**Calculated shear modulus and formation energy for crystals of space group Cm that contain nickel**

The table lists shear modulus and formation energy for 9 crystals of space group Cm that contain nickel, calculated with MACE-MPA-0 in MACE.

```
crystal,shear modulus (GPa),formation energy (eV/atom)
NiPtRu2,128.3,0.06
Nb3Co3Ni5,97.1,-0.19
Fe4Ni3PdB8,89.8,-0.23
Co3NiCu2,85.6,0.06
Co2Ni3Cu,84.8,0.04
Co2Ni4PtIrSi8,80.2,-0.56
Ni3Pd2Ir3Si8,76.3,-0.59
Co2NiRuSi8,37.1,-0.41
NiPd2Sn4,32.1,-0.38
```

Crystals that contain silicon (3 of them) average -0.52 eV/atom in formation energy. The others average -0.11 eV/atom. Shear modulus tends to be higher where formation energy is higher. Compare Co3NiCu2 and Nb3Co3Ni5. Co3NiCu2 has a higher formation energy (0.06 eV/atom vs -0.19 eV/atom), but its shear modulus is lower: 85.6 GPa vs 97.1 GPa.